Band gap and ionisation energy for a set of films that contain aluminium

For 14 films that contain aluminium, the table gives band gap and ionisation energy. The values come from HSE06+D3(BJ) calculations run in VASP 6.6.1. The crystal structures were relaxed beforehand with PBEsol.

| crystal | crystal structure | film | band gap (eV) | ionisation energy (eV) |
|---|---|---|---|---|
| AlGaPN(11-20) | P3m1 | 5.2 Å | 1.97 | 5.9 |
| AlB2Sb2As(11-20) | P3m1 | 3.8 Å | 1.81 | 5.6 |
| AlGa2InSb4(11-20) | P3m1 | 6.6 Å | 1.03 | 5.3 |
| Na3AlP2(001) | Ibam | 4.5 Å | 1.31 | 3.2 |
| AlTlAsP(11-20) | P3m1 | 4.1 Å | 2.36 | 5.9 |
| AlH3(010) | Pnnm | 11.0 Å | 3.98 | 7.0 |
| AlN(10-10) | wurtzite | 5.4 Å | 3.73 | 6.5 |
| Al4C3(11-20) | R-3m | 6.7 Å | 2.22 | 5.2 |
| Al4GaSb5(100) | Imm2 | 8.7 Å | 1.27 | 5.2 |
| Al2PN(11-20) | R3m | 8.6 Å | 1.43 | 5.4 |
| Al5Sb2P3(100) | I-4m2 | 8.1 Å | 1.28 | 5.4 |
| Al5As4P(100) | Imm2 | 4.0 Å | 2.70 | 6.2 |
| AlSb(110) | zinc blende | 10.9 Å | 1.10 | 5.3 |
| AlB3As2P2(010) | Cm | 6.8 Å | 1.05 | 5.6 |

The highest ionisation energy in the table belongs to AlH3(010), at 7.0 eV, and the lowest to Na3AlP2(001), at 3.2 eV. Crystals with a larger band gap mostly have a higher ionisation energy as well.

The trend does not hold for Al4C3(11-20) and AlB3As2P2(010). Although the band gap of Al4C3(11-20) is larger (2.22 eV versus 1.05 eV), its ionisation energy is lower (5.2 eV versus 5.6 eV). Likewise, Na3AlP2(001) has a larger band gap than AlGa2InSb4(11-20), 1.31 eV compared with 1.03 eV, while its ionisation energy is lower, with 3.2 eV for Na3AlP2(001) and 5.3 eV for AlGa2InSb4(11-20).